This table gathers calculated densities of states near the Fermi level for 16 crystals that contain copper. The calculations were done in SIESTA 5.4.2 with PBEsol. The mean atomic mass in the table is not a result of the calculations. It follows directly from the formula.

| crystal | structure | mean atomic mass (u) | DOS within 0.2 eV of the Fermi level (states/eV per atom) |
|---|---|---|---|
| CoCu | Amm2 | 61.2 | 0.953 |
| TiNi2Cu | Heusler | 57.2 | 0.913 |
| CuS | rock salt | 47.8 | 0.503 |
| NiCuAu2Sn2 | Immm | 125.6 | 0.430 |
| In2CuAu | P3m1 | 122.5 | 0.399 |
| Al5Cu3Ru2 | C2/m | 52.8 | 0.376 |
| Al2GaCu2 | P3m1 | 50.2 | 0.304 |
| CuAu | P4/mmm | 130.3 | 0.293 |
| GaCu6Pb | Pmm2 | 82.3 | 0.290 |
| ZnCu3 | R-3m | 64.0 | 0.274 |
| Al6CuRu2 | C2/m | 47.5 | 0.210 |
| LuCu2Si2 | I4/mmm | 71.6 | 0.205 |
| Al2Cu3 | C2/m | 48.9 | 0.199 |
| SrCuPbO3 | Imm2 | 67.7 | 0.126 |
| BaSrCuO3 | Imm2 | 56.1 | 0.121 |
| GaCuSe2 | Pmn2_1 | 72.8 | 0.052 |

Knowing the mean atomic mass of a crystal here tells us little about its density of states near the Fermi level. The density of states near the Fermi level spans from 0.052 states/eV per atom for GaCuSe2 to 0.953 states/eV per atom for CoCu. TiNi2Cu and BaSrCuO3 have nearly the same mean atomic mass (57.2 u and 56.1 u) but clearly different densities of states near the Fermi level: 0.913 states/eV per atom and 0.121 states/eV per atom.